**Calculated values: density and lattice parameter a of crystals of space group P3m1 that contain selenium**

Calculations with rev-vdW-DF2 in VASP 6.6.1 supplied the density and lattice parameter a of the 11 crystals of space group P3m1 that contain selenium shown in the table.

| crystal | density (g/cm³) | a (Å) |
|---|---|---|
| ZrW3Te4Se4 | 8.52 | 3.475 |
| Ge2BiAsSe5 | 6.13 | 3.945 |
| GaBiTeSe2 | 6.92 | 4.063 |
| VMoTe3Se | 7.04 | 3.490 |
| In4SeS | 5.97 | 3.990 |
| Bi2TeSe | 8.02 | 4.353 |
| Zr5Te4Se6 | 5.91 | 3.822 |
| TiSn3SeS7 | 4.33 | 3.642 |
| Ni2SeS | 5.71 | 3.610 |
| Hf3Se2S4 | 6.62 | 3.653 |
| HfSn2Se4S2 | 5.94 | 3.761 |

Among the crystals listed, Bi2TeSe has the largest lattice parameter a, at 4.353 Å, and ZrW3Te4Se4 the smallest lattice parameter a, at 3.475 Å. No consistent trend connects the density with the lattice parameter a in this table. Averaged over the 3 crystals that contain bismuth, the lattice parameter a is 4.120 Å, compared with 3.680 Å for the remaining entries.